**The volume per atom and density of crystals that contain silicon**

In this section we turn to 11 crystals that contain silicon, whose volume per atom and density were calculated with PBE using Quantum ESPRESSO and are set out in the table below. The mean atomic mass in the table is not a result of the calculations but follows directly from the chemical formula.

| crystal | structure | mean atomic mass (u) | volume per atom (Å³) | density (g/cm³) |
|---|---|---|---|---|
| SiC | P-3m1 | 20 | 10.91 | 3.05 |
| Mg2SiO4 | spinel | 20 | 9.67 | 3.45 |
| SiGe5N8 | R-3m | 36 | 9.94 | 6.01 |
| ZrTi3Si4 | Cc | 43 | 15.68 | 4.60 |
| CoRu3Si8 | R-3m | 49 | 14.52 | 5.59 |
| V12Si2GeSn | Fm-3 | 54 | 13.67 | 6.52 |
| Zr6AlSiC4 | P-6m2 | 54 | 15.60 | 5.77 |
| TaNbVSi6 | P2 | 55 | 14.12 | 6.44 |
| CoPt2Si6 | I4/mmm | 69 | 15.06 | 7.57 |
| SiGePb2C4 | P-42m | 70 | 14.63 | 7.99 |
| Al2Ru3W3Si | P-6 | 104 | 14.85 | 11.64 |

The densities range from 3.05 g/cm³ for SiC up to 11.64 g/cm³ for Al2Ru3W3Si. A tendency can be seen between the two properties, in that a higher density usually comes with a higher mean atomic mass. A departure from this tendency is seen for SiGe5N8 and CoRu3Si8. Of the two, SiGe5N8 has the higher density, 6.01 g/cm³ compared with 5.59 g/cm³, whereas its mean atomic mass, 36 u, is lower than the 49 u of CoRu3Si8. That CoRu3Si8 is less dense than SiGe5N8 despite its heavier atoms follows from the room those atoms occupy. The volume per atom is 14.52 Å³ for CoRu3Si8, compared with 9.94 Å³ for SiGe5N8, and because density equals mean atomic mass over volume per atom, this is the whole reason.